### Calculated minimum optical phonon frequency and mean nearest-neighbour distance for crystals of space group P4/nmm

Collected here are 12 crystals of space group P4/nmm together with their minimum optical phonon frequency and mean nearest-neighbour distance, as calculated in the unnamed code with PBEsol.

| crystal | min. optical phonon at Γ (cm⁻¹) | mean nearest-neighbour distance (Å) |
|---|---|---|
| PtRh | 88.98 | 2.6734 |
| CaGaC | 37.91 | 2.1187 |
| ScHfAl | 76.37 | 2.9211 |
| TiCuMo | 118.95 | 2.6090 |
| ZrSO | 168.88 | 2.3562 |
| VSiGe | 157.09 | 2.5759 |
| TaVSi | 112.63 | 2.4815 |
| KMgP | 107.17 | 2.8763 |
| NaAgSe | 38.22 | 2.8261 |
| LaCrPO | 72.51 | 2.3279 |
| TaNbN | 99.96 | 2.2025 |
| LiMgSb | 69.70 | 2.8080 |

In this table, the mean nearest-neighbour distance and the minimum optical phonon frequency show no clear relation to each other.